**Lattice parameter a and formation energy calculated for crystals with the rock-salt structure**

Using MACE with MACE-MPA-0+D3(BJ), we computed the lattice parameter a and formation energy of 8 crystals with the rock-salt structure. The results are listed in the table. The mean atomic mass followed from the formula and was therefore not one of the calculated results.

<table>
<tr><th>crystal</th><th>a (Å)</th><th>formation energy (eV/atom)</th><th>mean atomic mass (u)</th></tr>
<tr><td>CaO</td><td>4.785</td><td>−3.2486</td><td>28</td></tr>
<tr><td>ZnO</td><td>4.302</td><td>−1.4843</td><td>41</td></tr>
<tr><td>MgSe</td><td>5.418</td><td>−1.3311</td><td>52</td></tr>
<tr><td>SrO</td><td>5.153</td><td>−2.9977</td><td>52</td></tr>
<tr><td>AgCl</td><td>5.526</td><td>−0.5613</td><td>72</td></tr>
<tr><td>CdS</td><td>5.433</td><td>−0.6352</td><td>72</td></tr>
<tr><td>CsBr</td><td>7.217</td><td>−2.0451</td><td>106</td></tr>
<tr><td>SrTe</td><td>6.622</td><td>−1.7688</td><td>108</td></tr>
</table>

Crystals with a higher mean atomic mass tended to have a larger lattice parameter a as well. The trend was broken by ZnO and CaO: although the mean atomic mass of ZnO (41 u) was higher than that of CaO (28 u), its lattice parameter a (4.302 Å) was smaller than that of CaO (4.785 Å). Of all the crystals in the table, CsBr had the largest lattice parameter a (7.217 Å), and ZnO had the smallest lattice parameter a (4.302 Å). For the 3 crystals that contain oxygen, the mean lattice parameter a came to 4.747 Å, compared with 6.043 Å for all the others.